## Crystals of space group R-3m, calculated net spin moments per atom

The net spin moments per atom of 7 crystals of space group R-3m were calculated with PBEsol in GPAW and are listed below. Structures: relaxed with PBE before these calculations. The column of mean atomic mass is derived from the formula alone.

| crystal | mean atomic mass (u) | net moment per atom (μB) |
|---|---|---|
| CoMo3 | 86.70 | 0.000 |
| Mn2PI | 66.94 | 0.000 |
| Ce2Zn17 | 73.25 | 0.078 |
| Co3Sn2S2 | 68.33 | 0.143 |
| KCrSe2 | 62.26 | 0.750 |
| Fe3Bi3S8 | 75.07 | 0.922 |
| FePd | 81.13 | 1.600 |

In this table, mean atomic mass and net spin moment per atom show no clear relation.